## Effective electron mass and density for a set of crystals of three elements

Listed below are 15 crystals of three elements together with their effective electron mass and density, as calculated in SIESTA 5.4.2 at the PW91 level.

| crystal | structure | electron mass (mₑ) | density (g/cm³) |
|---|---|---|---|
| CdHgS2 | Pmn2_1 | 0.053 | 5.88 |
| Al7Sb4P3 | R3m | 0.157 | 3.47 |
| ScGa3O6 | Cm | 0.289 | 5.00 |
| Cu2PbO2 | C2/c | 0.404 | 7.85 |
| Na4AgCl5 | Immm | 0.435 | 2.76 |
| K4AgCl5 | Immm | 0.558 | 2.50 |
| Li4AgCl5 | Immm | 0.559 | 2.84 |
| Rb4AgCl5 | Immm | 0.560 | 3.19 |
| TaCuO3 | R-3c | 0.561 | 8.61 |
| Si2GeO6 | C2 | 0.570 | 3.20 |
| Si5GeN8 | I-4 | 0.702 | 3.79 |
| LaScO3 | I4/mcm | 0.840 | 5.76 |
| Sc5Al2N7 | I-4m2 | 1.041 | 3.32 |
| LaOF | P4/nmm | 1.221 | 5.93 |
| GeSe4C | Cc | 1.254 | 3.99 |

The effective electron mass and the density show no obvious connection across these crystals. The effective electron mass hardly separates Li4AgCl5 (0.559 mₑ) from TaCuO3 (0.561 mₑ). The density, by contrast, does: 2.84 g/cm³ against 8.61 g/cm³. With PW91, volumes tend to come out slightly too large, which makes densities slightly too low.